### Net spin moments per atom for a set of crystals that contain iron

Listed here are net spin moments per atom for 15 crystals that contain iron. They were obtained from calculations with FLEUR at the WC level. Geometry relaxation had been carried out with PBE and was not repeated here. Unlike the other columns, the mean atomic mass is obtained from the formula and not computed.

| crystal | structure | net moment per atom (μB) | mean atomic mass (u) |
|---|---|---|---|
| Fe4Ni2Cu | R-3m | 1.71 | 57.76 |
| Fe2Ni9Pt | P4/mmm | 0.97 | 69.58 |
| Hf3Fe8W | P3m1 | 0.88 | 97.17 |
| Fe4Co3Ni | P4/mmm | 2.12 | 57.36 |
| Fe2Ni3 | Immm | 1.42 | 57.55 |
| FePd | R-3m | 1.62 | 81.13 |
| AlFeCo2 | Heusler | 1.24 | 50.17 |
| LiFe6P4 | P-6m2 | 0.50 | 42.36 |
| FeCoPd | P3m1 | 1.60 | 73.73 |
| MnFePt | Fmm2 | 0.00 | 101.95 |
| TaFePb2O6 | Fm-3m | 0.50 | 74.72 |
| Fe5NiTe6 | P-3m1 | 0.79 | 91.96 |
| FeNiB2 | I-4m2 | 0.25 | 34.04 |
| FeCo6Pt7 | P4/mmm | 1.22 | 126.79 |
| Fe2Ni2PdPt3 | Pmm2 | 1.16 | 115.09 |

In these data the net spin moment per atom is not a useful indicator of the mean atomic mass. The largest net spin moment per atom in the table belongs to Fe4Co3Ni (2.12 μB), the smallest to MnFePt (0.00 μB). The mean net spin moment per atom is 1.54 μB over the 4 crystals that contain cobalt and 0.89 μB over all other entries.